## Calculated outward shift of the neighbours and defect formation energy of point defects in crystals that contain oxygen

The following table summarises the outward shift of the neighbours and defect formation energy of 17 point defects in crystals that contain oxygen, each calculated with SevenNet-l3i5 as implemented in SevenNet.

| crystal | crystal structure | defect | mean outward shift of neighbours (Å) | defect formation energy (eV) |
|---|---|---|---|---|
| AlInO3 | P6_3/mmc | Al vacancy, cell of 29 atoms | 0.256 | 11.10 |
| ZnSiO3 | C2/m | Si vacancy, cell of 29 atoms | 0.244 | 12.77 |
| BaHfSO2 | P4mm | O vacancy, cell of 29 atoms | 0.200 | 6.59 |
| YNbO4 | P2/c | O vacancy (3-fold site), cell of 23 atoms | 0.137 | 5.93 |
| Ge3SnO8 | Immm | Ge vacancy (site 2 of 2), cell of 35 atoms | 0.126 | 11.21 |
| Ba2TiPbO6 | P4mm | Ba vacancy, cell of 29 atoms | 0.113 | 7.90 |
| HfTiO4 | P2_1 | O vacancy (site 4 of 4), cell of 23 atoms | 0.100 | 5.29 |
| SrTiO3 | cubic perovskite | Sr vacancy, cell of 39 atoms | 0.080 | 8.15 |
| HfO2 | P2_1/c | O vacancy (3-fold site), cell of 23 atoms | -0.015 | 6.99 |
| MgZnCd2O4 | P3m1 | O vacancy (next to 1 Cd and 3 Mg), cell of 31 atoms | -0.024 | 4.74 |
| Zr3HfO8 | I-42m | O vacancy (next to 1 Hf and 1 Zr), cell of 23 atoms | -0.069 | 5.99 |
| ZnAlGaO4 | R3m | Ga-on-Zn antisite, cell of 28 atoms | -0.088 | -0.06 |
| InGaZnO4 | R3m | Ga-on-Zn antisite, cell of 28 atoms | -0.108 | -0.39 |
| Sr2PbO4 | Pbam | O vacancy (next to 1 Pb), cell of 27 atoms | -0.110 | 3.10 |
| Sr2TiTaO6 | P4/mmm | O vacancy (next to 1 Ta and 1 Ti), cell of 29 atoms | -0.121 | 6.00 |
| SiGeSn2O8 | Cmmm | O vacancy (next to 1 Ge and 2 Sn), cell of 23 atoms | -0.128 | 3.82 |
| MgZnO2 | P3m1 | O vacancy (next to 4 Zn), cell of 31 atoms | -0.199 | 4.17 |

Looking down the table, one sees that the defect formation energy mostly follows the outward shift of the neighbours: crystals with a larger outward shift of the neighbours usually have a higher defect formation energy. The O vacancy in YNbO4 is an exception to this trend: its outward shift of the neighbours is larger than that of the Sr vacancy in SrTiO3 (0.137 Å against 0.080 Å), yet its defect formation energy is lower (5.93 eV against 8.15 eV).

The comparison of the O vacancy in MgZnCd2O4 with the O vacancy in Sr2TiTaO6 gives a further counterexample. The outward shift of the neighbours is larger for the O vacancy in MgZnCd2O4 (-0.024 Å) than for the O vacancy in Sr2TiTaO6 (-0.121 Å), while the defect formation energy is lower for the O vacancy in MgZnCd2O4 (4.74 eV) than for the O vacancy in Sr2TiTaO6 (6.00 eV). The defect formation energy is highest for the Si vacancy in ZnSiO3 (12.77 eV) and lowest for the Ga-on-Zn antisite in InGaZnO4 (-0.39 eV).

The energies listed are for neutral defects, where atoms are exchanged with the pure elements.